Listed below are 10 films with (10-10) faces together with their ionisation energy, electron affinity and minimum direct gap. All values were obtained from AM05 calculations performed in SIESTA 5.4.2. Structural relaxation was carried out separately, with PBEsol, before the properties were computed.

```
crystal            crystal structure                     film  ionisation energy (eV)  electron affinity (eV)  minimum direct gap (eV)
BP(10-10)                   wurtzite                    5.5 Å                   5.263                   4.370                     1.67
Ga3P2N(10-10)                      –   10 Å, N at the surface                   4.915                   4.046                     0.87
In6SbAs3P2(10-10)               P31m                    6.4 Å                   5.048                   4.033                     1.33
AlP(10-10)                  wurtzite                   13.4 Å                   5.457                   3.773                     1.86
GaP(10-10)                         –   10 Å, P at the surface                   5.107                   3.720                     1.52
Ga3AsP2(10-10)                     –  10 Å, As at the surface                   4.657                   3.655                     1.22
AlAs(10-10)                 wurtzite                   10.4 Å                   5.206                   3.628                     1.70
AlSb(10-10)                 wurtzite                    7.5 Å                   4.739                   3.618                     1.17
SiGe(10-10)                 wurtzite         10.1 Å, H-capped                   4.274                   3.373                     0.90
BeO(10-10)                  wurtzite                    7.0 Å                   7.446                   1.326                     6.14
```

Within the present data, the electron affinity gives little indication of the ionisation energy. The 6 crystals that contain phosphorus have a mean electron affinity of 3.933 eV, compared with 2.986 eV for the others. The electron affinity ranges from 1.326 eV for BeO(10-10) to 4.370 eV for BP(10-10).